## Calculated electron affinity, ionisation energy and band gap for films that contain chlorine

In this section we compare 17 films that contain chlorine. With PBEsol in GPAW, we calculate their electron affinity, ionisation energy and band gap, which the table lists.

\begin{tabular}{lrrrrr}
\hline
crystal & crystal structure & film & electron affinity (eV) & ionisation energy (eV) & band gap (eV) \\
\hline
BaClF(100) & P4/nmm & 4.4 Å & 1.63 & 7.263 & 5.63 \\
LiAgCl2(11-20) & R-3m & 3.7 Å & 3.18 & 7.135 & 3.95 \\
SrClF(11-20) & P6\_3/mmc & 8.2 Å & 1.47 & 6.768 & 5.30 \\
KClO3(010) & – & 8 Å, O at the surface & 1.61 & 6.633 & 5.02 \\
Cs2GeCl6(111) & Fm-3m & 5.9 Å & 4.10 & 6.554 & 2.45 \\
K2MgCl4(100) & I4/mmm & 9.8 Å & 1.76 & 6.291 & 4.53 \\
Ag5Br2Cl3(100) & Immm & 3.9 Å & 4.00 & 6.259 & 2.26 \\
KTlCl2(10-10) & P-3m1 & 7.5 Å & 2.44 & 6.106 & 3.66 \\
CsRbCl2(10-10) & P-3m1 & 4.0 Å & 1.47 & 6.031 & 4.56 \\
BaCSNCl(010) & P2\_1/m & 9.1 Å & 1.75 & 5.705 & 3.95 \\
Cd2AsCl(11-20) & P3m1 & 4.4 Å & 3.85 & 5.593 & 1.74 \\
KCl(110) & CsCl type & 10.6 Å & 1.21 & 5.560 & 4.35 \\
RbCl(110) & CsCl type & 11.0 Å & 1.18 & 5.493 & 4.32 \\
Cs5Br4Cl(100) & I4/m & 22.6 Å & 1.38 & 5.459 & 4.08 \\
Li2HCl(11-20) & R-3m & 11.6 Å & 1.77 & 5.341 & 3.57 \\
Mg2AsCl(11-20) & R3m & 8.7 Å & 4.40 & 5.286 & 0.88 \\
Li4PCl(11-20) & R-3m & 6.3 Å & 2.81 & 4.009 & 1.20 \\
\hline
\end{tabular}

The band gap ranges from 0.88 eV for Mg2AsCl(11-20) up to 5.63 eV for BaClF(100). Crystals with a larger band gap tend to have a smaller electron affinity. Compared with RbCl(110), BaClF(100) goes against the trend. It has a larger band gap, 5.63 eV instead of 4.32 eV, and still its electron affinity of 1.63 eV is larger than the 1.18 eV of RbCl(110). We find a further exception in KClO3(010) and KCl(110). Although KClO3(010) has the larger band gap (5.02 eV for KClO3(010), 4.35 eV for KCl(110)), its electron affinity of 1.61 eV is larger than the 1.21 eV of KCl(110).